### Calculated gap between filled and empty levels and substitution energy of point defects in crystals that contain bromine

We calculated the gap between filled and empty levels and substitution energy of 6 point defects in crystals that contain bromine. The method was PBE+D3(BJ), and the runs were done in Quantum ESPRESSO.

| crystal | crystal structure | defect | gap between filled and empty levels (eV) | substitution energy (eV) |
|---|---|---|---|---|
| Bi2BrClO2 | Imma | Cd-doped, cell of 24 atoms | 0.00 | 2.13 |
| LiInI2Br2 | P2/m | Zn-doped, cell of 24 atoms | 0.00 | 1.43 |
| SnPb2I4Br2 | P3m1 | S-doped, cell of 36 atoms | 0.00 | 2.24 |
| BiSbSe2Br2 | P2_1/m | S-doped, cell of 24 atoms | 1.29 | -0.20 |
| SbSBr | Pnma | Cl-doped, cell of 24 atoms | 1.69 | -0.14 |
| SbBr3 | C2/m | I-doped, cell of 32 atoms | 2.16 | 0.25 |

Put the substitution energy next to the gap between filled and empty levels. Where the substitution energy is higher, the gap between filled and empty levels is mostly smaller. Compare I-doped SbBr3 with S-doped BiSbSe2Br2. The substitution energy is 0.25 eV for I-doped SbBr3 and -0.20 eV for S-doped BiSbSe2Br2. The gap between filled and empty levels is 2.16 eV for I-doped SbBr3 and 1.29 eV for S-doped BiSbSe2Br2. So here the trend breaks, since the gap between filled and empty levels of I-doped SbBr3 is larger. Now split the table. 3 crystals contain antimony. Their mean gap between filled and empty levels is 1.71 eV. The others average 0.00 eV.

The defects carry no charge. Their energies are given for exchange of atoms with the pure elements.